Calculated values of density and density of states near the Fermi level for 11 crystals that contain molybdenum follow. Method: vdW-DF-cx. Program: SIESTA 5.4.2.

```
crystal             density (g/cm³)  DOS within 0.2 eV of the Fermi level (states/eV per atom)
TaMo2Te4Se2 (P3m1)            7.780                                                       0.48
TaMo (CsCl type)             13.975                                                       0.58
WMoSe6 (Amm2)                 6.535                                                       0.46
ReMoS4 (Cm)                   6.551                                                       0.44
PtMoSe4 (P-6m2)               8.173                                                       0.55
TaMoTe2S2 (P-6m2)             7.659                                                       0.77
TaWMoP3 (Cm)                 10.309                                                       0.50
MoSnSe4 (P-6m2)               6.460                                                       0.34
WMoP2Br2 (P-6m2)              7.557                                                       0.95
ReMoS4 (Pm)                   6.566                                                       0.47
VWMoS6 (Cm)                   5.633                                                       0.38
```

Range of the density: from 5.633 g/cm³ for VWMoS6 to 13.975 g/cm³ for TaMo. A higher density mostly goes with a higher density of states near the Fermi level in this table. One case against the trend: for TaWMoP3 the density is 10.309 g/cm³ and the density of states near the Fermi level is 0.50 states/eV per atom, for WMoP2Br2 the density is 7.557 g/cm³ and the density of states near the Fermi level is 0.95 states/eV per atom. The higher density here comes with the lower density of states near the Fermi level. PtMoSe4 and TaMoTe2S2 also go against the tendency. The density of PtMoSe4 is higher (8.173 g/cm³ vs. 7.659 g/cm³), but its density of states near the Fermi level (0.55 states/eV per atom) is lower than that of TaMoTe2S2 (0.77 states/eV per atom). For TaMo2Te4Se2 and TaMoTe2S2 the density agrees closely (7.780 g/cm³, 7.659 g/cm³), while the density of states near the Fermi level differs clearly (0.48 states/eV per atom, 0.77 states/eV per atom).

The results do not establish that every crystal can be made. Some of them exist only on paper.